For 8 point defects in crystals that contain silicon, I calculated substitution energy, change in volume per atom and distance to the site's neighbours with SevenNet-0 in SevenNet 0.13.0, and the table collects them.

```
crystal     crystal structure                      defect  substitution energy (eV)  change in volume (%)  mean distance to neighbours (Å)
ZrHfSi2O8               I-4m2   B-doped, cell of 36 atoms                      3.47                −1.702                            1.505
Si6Ge7Sn                   R3   C-doped, cell of 42 atoms                      1.74                −2.732                            2.039
PdPt3Si3Ge                 Pm  As-doped, cell of 32 atoms                      0.47                 0.753                            2.741
Y2Al3SiSn                  Cm  In-doped, cell of 28 atoms                      0.28                −0.176                            2.960
WSiGe                    I4mm  In-doped, cell of 27 atoms                      1.72                 2.398                            2.765
Si                       C2/m  As-doped, cell of 32 atoms                     −0.15                 0.240                            2.429
Mg2SiO4                spinel  Sb-doped, cell of 28 atoms                      5.11                 6.411                            2.003
ZnSiO3                   C2/m  Cl-doped, cell of 30 atoms                      3.05                 4.201                            2.345
```

Sb-doped Mg2SiO4 has the highest substitution energy here (5.11 eV), and As-doped Si the lowest (−0.15 eV). Crystals with a higher substitution energy mostly have a smaller distance to the site's neighbours, though not in every case. Not every crystal follows the trend. For In-doped WSiGe the substitution energy is 1.72 eV, higher than the −0.15 eV of As-doped Si, and still its distance to the site's neighbours (2.765 Å) is larger than that of As-doped Si (2.429 Å). Energies refer to neutral defects, with atoms exchanged with the pure elements.